Calculated change in volume per atom and distance to the site's neighbours of zirconium-doped crystals

Listed here are 7 zirconium-doped crystals together with their change in volume per atom and distance to the site's neighbours, as calculated in the unnamed plane-wave code at the PBE+D3(BJ) level.

```
crystal     crystal structure                      defect  change in volume (%)  mean distance to neighbours (Å)
HfNbSnS6                 P3m1  Zr-doped, cell of 36 atoms                 0.013                            2.542
LiTi3S6                 P-3m1  Zr-doped, cell of 40 atoms                 1.472                            2.521
TiSn3Se4S4               P3m1  Zr-doped, cell of 48 atoms                 0.121                            2.642
TaSnSe4                 P-3m1  Zr-doped, cell of 24 atoms                 1.416                            2.700
HfS2                CdI2 type  Zr-doped, cell of 27 atoms                 0.080                            2.557
HfTiCl8                    P2  Zr-doped, cell of 40 atoms                 1.339                            2.500
Al2PBrCl2                P2/m  Zr-doped, cell of 24 atoms                 1.359                            2.553
```

The distance to the site's neighbours shows no obvious dependence on the change in volume per atom across the table.